Table of mean nearest-neighbour distance, density and band gap for crystals that contain sulfur

Here we collect the mean nearest-neighbour distance, density and band gap of 16 crystals that contain sulfur. The values come from calculations with PBE+D4, run in CP2K. The mean atomic mass comes from the chemical formula, not from the calculations.

| crystal | mean atomic mass (u) | mean nearest-neighbour distance (Å) | density (g/cm³) | band gap (eV) |
|---|---|---|---|---|
| Zn8Te4Se3S (I-4m2) | 81.40 | 2.4854 | 5.357 | 0.9 |
| CaCuSO (Pmmm) | 37.92 | 2.2512 | 3.844 | 0.0 |
| CsGaS2 (C2/c) | 66.69 | 2.6375 | 3.529 | 3.1 |
| NaS (P6_3/mmc) | 27.52 | 2.5293 | 2.091 | 1.2 |
| Cd4Se3S (P-43m) | 89.83 | 2.6019 | 5.305 | 0.6 |
| Mg3ZnHg2S6 (P3m1) | 60.99 | 2.4539 | 4.317 | 0.9 |
| Mg5ZnS6 (Cmmm) | 31.61 | 2.5753 | 3.025 | 1.3 |
| Zn2Cd4Te4SeS (C2) | 100.15 | 2.6229 | 5.558 | 0.6 |
| NaS4I (I4_1/amd) | 46.35 | 2.3614 | 2.733 | 0.0 |
| CaSO4 (F-43m) | 22.69 | 1.6137 | 1.444 | 5.1 |
| Se2S (C2) | 63.33 | 2.2918 | 4.471 | 0.8 |
| Cd6Se5S (P3m1) | 91.78 | 2.6323 | 5.357 | 0.6 |
| Li3PS4 (I-42m) | 22.50 | 2.1950 | 1.969 | 2.8 |
| CdZnS2 (P-4m2) | 60.48 | 2.3981 | 4.490 | 1.4 |
| MgZn2S3 (I-4m2) | 41.87 | 2.3589 | 3.376 | 2.4 |
| Hg2SeS (P-4m2) | 128.05 | 2.6067 | 7.612 | 0.0 |

Of all crystals here, Hg2SeS has the highest density, with 7.612 g/cm³. At the other end is CaSO4, with 1.444 g/cm³. There is a trend between the density and the mean atomic mass. Crystals with a higher density mostly show a higher mean atomic mass. CdZnS2 and CsGaS2 go against this trend. CdZnS2 has the higher density of the two, 4.490 g/cm³ against 3.529 g/cm³. Yet its mean atomic mass is lower: 60.48 u against 66.69 u. More room per atom explains why CsGaS2 is less dense than CdZnS2. The volume per atom is 31.4 Å³ for CsGaS2 and 22.4 Å³ for CdZnS2. This outweighs the heavier atoms of CsGaS2. CaCuSO and NaS4I also break the trend. CaCuSO has the higher density, 3.844 g/cm³ compared with 2.733 g/cm³. But its mean atomic mass, 37.92 u, is lower than the 46.35 u of NaS4I. NaS4I has heavier atoms, yet it is less dense than CaCuSO. Its atoms take up more room, at 28.2 Å³ against 16.4 Å³. That accounts for the difference. With PBE+D4, band gaps usually come out smaller than in experiment.